## Calculated work function, density of states near the Fermi level and mean nearest-neighbour distance of films with (111) faces

We start with 9 films with (111) faces. Their work function, density of states near the Fermi level and mean nearest-neighbour distance were calculated with PBE in SIESTA, and the table shows the results.

```
crystal         crystal structure                     film  work function (eV)  DOS within 0.2 eV of the Fermi level (states/eV per atom)  mean nearest-neighbour distance (Å)
Ti4Ni3W2(111)                   –   10 Å, W at the surface                4.36                                                       1.24                                2.447
Ni(111)                       fcc                   10.2 Å                4.79                                                       1.79                                2.469
Ti4Ta2Ni3(111)                  –  10 Å, Ta at the surface                2.88                                                       1.57                                2.502
Ti2Ni(111)                      –  10 Å, Ti at the surface                2.31                                                       1.76                                2.503
Ru(111)                       fcc                   10.9 Å                4.72                                                       1.31                                2.631
Ir(111)                       fcc                    4.5 Å                5.00                                                       1.51                                2.666
Al(111)                       fcc                   11.6 Å                3.90                                                       0.43                                2.851
Au(111)                         –  12 Å, Au at the surface                5.44                                                       0.31                                2.902
Ag(111)                       fcc                    9.6 Å                4.35                                                       0.30                                2.920
```

If you compare the density of states near the Fermi level with the work function crystal by crystal, no clear trend appears. It helps to split the table in two. Of the crystals, 3 contain titanium, and their mean work function is 3.18 eV, whereas the other crystals have a mean of 4.70 eV.